Calculated outward shift of the neighbours, defect formation energy and maximum shift of a host atom of germanium vacancies

The table below lists the outward shift of the neighbours, defect formation energy and maximum shift of a host atom of 8 germanium vacancies, all calculated with MACE-MPA-0 in MACE.

```
crystal	crystal structure	defect	mean outward shift of neighbours (Å)	defect formation energy (eV)	max. shift of a host atom (Å)
GeTe	R3m	Ge vacancy, cell of 31 atoms	0.04	-0.02	0.141
Ti4AlGeC2	P-6m2	Ge vacancy, cell of 31 atoms	0.00	2.26	0.051
SiGe3Sn2N8	C2/m	Ge vacancy (6-fold site), cell of 27 atoms	0.13	5.34	0.243
HfSiGe2O8	P2	Ge vacancy (site 2 of 2), cell of 23 atoms	0.13	9.82	0.247
Cs2TiGe3O9	P6_3/m	Ge vacancy, cell of 29 atoms	0.09	9.96	0.532
SiGe2SnO8	Immm	Ge vacancy, cell of 35 atoms	0.10	10.30	0.224
SiGeO4	P-42_1m	Ge vacancy, cell of 23 atoms	0.08	10.45	0.118
GeO2	Pnnm	Ge vacancy, −1% biaxial strain in the (100) plane, cell of 23 atoms	0.04	10.62	0.073
```

The defect formation energy ranges from -0.02 eV for the Ge vacancy in GeTe up to 10.62 eV for the Ge vacancy in GeO2. The outward shift of the neighbours does not follow the defect formation energy in any obvious way here. Averaging the defect formation energy over the 5 crystals that contain oxygen gives 10.23 eV, compared with 2.53 eV for the rest. In what follows the defects are neutral, and the energies assume that atoms are exchanged with the pure elements.